## Band gap, mean nearest-neighbour distance and energy above the bulk for a set of sheets that contain tin

The following table gives band gap, mean nearest-neighbour distance and energy above the bulk for each of 8 sheets that contain tin, as calculated at the LDA level in CP2K 2026.2.

\begin{tabular}{lrrrr}
\hline
crystal & form & band gap (eV) & mean nearest-neighbour distance (Å) & energy above the bulk (J/m²) \\
\hline
SnO2 & 3 layers & 1.829 & 2.08 & 0.32 \\
Sn3PbO4 & single layer & 2.564 & 2.18 & 0.49 \\
SnO & 3 layers & 0.287 & 2.21 & 0.50 \\
TiSn2S6 & 2 layers & 0.380 & 2.47 & 0.24 \\
Ti3SnSe8 & single layer & 0.000 & 2.54 & 0.26 \\
ZrSnSe3S & 2 layers & 0.572 & 2.60 & 0.23 \\
ZrSnSe4 & 2 layers & 0.000 & 2.66 & 0.23 \\
SnSe2 & 5 layers & 0.370 & 2.70 & 0.21 \\
\hline
\end{tabular}

There is a general tendency for the energy above the bulk to be lower in crystals whose mean nearest-neighbour distance is larger. An exception is found in SnO and SnO2. The mean nearest-neighbour distance is 2.21 Å for SnO and 2.08 Å for SnO2, so SnO has the larger mean nearest-neighbour distance, while its energy above the bulk, 0.50 J/m², is higher than that of SnO2, 0.32 J/m². Of all entries, SnSe2 shows the lowest energy above the bulk, 0.21 J/m², and SnO the highest, 0.50 J/m².